The table holds calculated minimum direct gaps. It covers 9 crystals that contain selenium. The method is PBEsol, and the program is GPAW. The structures used here come from an earlier relaxation with PBE. The mean atomic mass is derived from the formula, not from the calculations.

```json
[
  {"crystal": "GeSeS (I2_12_12_1)", "minimum direct gap (eV)": 1.818, "mean atomic mass (u)": 61.22},
  {"crystal": "K5NaSe3 (P-62m)", "minimum direct gap (eV)": 1.131, "mean atomic mass (u)": 50.60},
  {"crystal": "Zn2Pb4Te5Se (Pm)", "minimum direct gap (eV)": 0.865, "mean atomic mass (u)": 139.71},
  {"crystal": "Mg2SeS (P-4m2)", "minimum direct gap (eV)": 2.613, "mean atomic mass (u)": 39.91},
  {"crystal": "Zn3Cd5Se8 (Cm)", "minimum direct gap (eV)": 0.476, "mean atomic mass (u)": 86.87},
  {"crystal": "Li2TaNbSe6 (R3)", "minimum direct gap (eV)": 0.362, "mean atomic mass (u)": 76.16},
  {"crystal": "GaPSe4 (I-4)", "minimum direct gap (eV)": 1.774, "mean atomic mass (u)": 69.43},
  {"crystal": "Na3PSe4 (P-42_1c)", "minimum direct gap (eV)": 1.049, "mean atomic mass (u)": 51.98},
  {"crystal": "AlInCu2Se4 (P-3m1)", "minimum direct gap (eV)": 0.549, "mean atomic mass (u)": 73.10}
]
```

The minimum direct gap ranges from 0.362 eV for Li2TaNbSe6 to 2.613 eV for Mg2SeS. Crystals with a higher mean atomic mass mostly have a smaller minimum direct gap. GeSeS and K5NaSe3 run against this tendency. The mean atomic mass of GeSeS is higher, at 61.22 u against 50.60 u. Yet its minimum direct gap is larger, at 1.818 eV against 1.131 eV.